Crystals that contain tantalum: calculated volume per atom, shear modulus and transverse speed of sound

We calculated the volume per atom, shear modulus and transverse speed of sound of 13 crystals that contain tantalum with EAM in LAMMPS 22 Jul 2025, and the table collects the results.

```
crystal             volume per atom (Å³)  shear modulus (GPa)  transverse speed of sound (km/s)
TiTaMo4 (Cmmm)                     16.17                98.81                             3.070
TaWMo4 (Cmmm)                      16.01               117.05                             3.008
TiTaMo2 (Heusler)                  16.50                86.34                             2.856
TaW7 (Cmmm)                        16.07               142.56                             2.742
TaW7 (Pm-3)                        16.64               136.06                             2.726
TaW3 (P2/m)                        16.29               130.50                             2.644
Ta2WMo (Immm)                      16.74                97.72                             2.478
Ta3Mo2 (R-3m)                      17.01                87.35                             2.468
TaAl10Cu (R-3)                     16.43                23.28                             2.318
Ta4Co2WMo (P4/mmm)                 15.90                51.83                             1.881
Ta2Ni (I4/mcm)                     15.43                50.54                             1.830
TiTaCo (P3m1)                      15.55                30.29                             1.720
TaAgPt3 (Cm)                       15.89                27.13                             1.218
```

A higher transverse speed of sound tends to go with a higher shear modulus in this table. For TiTaMo4 and TaW7 (Cmmm), the transverse speed of sound is 3.070 km/s and 2.742 km/s, and the shear modulus is 98.81 GPa and 142.56 GPa. Here the crystal with the higher transverse speed of sound has the lower shear modulus, against the tendency. Among these crystals, TaAgPt3 has the lowest transverse speed of sound, 1.218 km/s, while that of TiTaMo4 is highest, 3.070 km/s.